Calculations with PBEsol in Quantum ESPRESSO give the distance to the site's neighbours and change in volume per atom of the 11 point defects in crystals that contain arsenic collected in the table.

| crystal | crystal structure | defect | mean distance to neighbours (Å) | change in volume (%) |
|---|---|---|---|---|
| GaTlAsP | Pmm2 | 12.5% C, −0.75% biaxial strain in the (001) plane | 2.15 | -1.645 |
| ZnCdAsI | R3m | Cu-doped, cell of 28 atoms | 2.31 | -1.372 |
| AlGa5As4P2 | Pm | 25% Ge | 2.44 | 0.105 |
| GaBAsP | R3m | Sn-doped, −1.2% biaxial strain in the (0001) plane, cell of 28 atoms | 2.47 | 1.518 |
| Ga5InAs4P2 | P3m1 | Ge-doped, cell of 36 atoms | 2.50 | 0.730 |
| BaPd2AsP | P4/mmm | 25% S | 2.57 | -0.276 |
| InAs | I-4m2 | 6.25% Cd, −1.5% biaxial strain in the (001) plane | 2.60 | -0.182 |
| LaAsTe | Pnma | 12.5% Se | 2.69 | 0.551 |
| CdAs2 | I4_122 | In-doped, cell of 24 atoms | 2.75 | 1.224 |
| Ca2AsCl | P3m1 | Ag-doped, +1.5% biaxial strain in the (0001) plane, cell of 36 atoms | 2.85 | 0.837 |
| BaRh2As2 | I4/mmm | Cs-doped, cell of 25 atoms | 3.70 | 1.746 |

- The largest change in volume per atom in the table belongs to Cs-doped BaRh2As2, at 1.746 %, and the smallest to GaTlAsP with 12.5% C, at -1.645 %.
- On the whole, the change in volume per atom is larger where the distance to the site's neighbours is larger, though the tendency is not without exceptions.
- Compare LaAsTe with 12.5% Se with Sn-doped GaBAsP. The distance to the site's neighbours of LaAsTe with 12.5% Se is 2.69 Å, that of Sn-doped GaBAsP 2.47 Å, and yet the change in volume per atom of LaAsTe with 12.5% Se (0.551 %) is smaller than that of Sn-doped GaBAsP (1.518 %).
- A similar distance to the site's neighbours does not mean a similar change in volume per atom. For AlGa5As4P2 with 25% Ge the values are 2.44 Å and 0.105 %, for Sn-doped GaBAsP they are 2.47 Å and 1.518 %.